### Calculated minimum direct gaps of crystals that contain oxygen

For 7 crystals that contain oxygen, the table gives the minimum direct gaps as r2SCAN calculations in Quantum ESPRESSO 7.5 yield them. The crystal structures rest on a relaxation with PBEsol, carried out before the present calculations. The mean atomic mass does not come from the calculations but follows directly from the formula. Calculations like these do not establish that every crystal here can be made. Several exist only on paper.

| crystal | structure | mean atomic mass (u) | minimum direct gap (eV) |
|---|---|---|---|
| LaOF | R-3m | 58.0 | 4.879 |
| CaZn2CdO4 | Amm2 | 43.4 | 1.232 |
| KNO2 | Cm | 21.3 | 2.994 |
| Y2Si2O7 | P2_1/m | 31.5 | 6.000 |
| ZrSO | P-4m2 | 46.4 | 1.755 |
| Ba2ZrTiO6 | Fm-3m | 51.0 | 2.936 |
| Ba3TiAl2O8 | Cm | 45.8 | 2.812 |

Of all entries, Y2Si2O7 shows the largest minimum direct gap (6.000 eV), while CaZn2CdO4 shows the smallest (1.232 eV). In this set, the mean atomic mass does not follow the minimum direct gap in any recognizable way. With almost equal minimum direct gap (2.994 eV for KNO2, 2.936 eV for Ba2ZrTiO6), the two crystals still reach quite different values of mean atomic mass, 21.3 u and 51.0 u.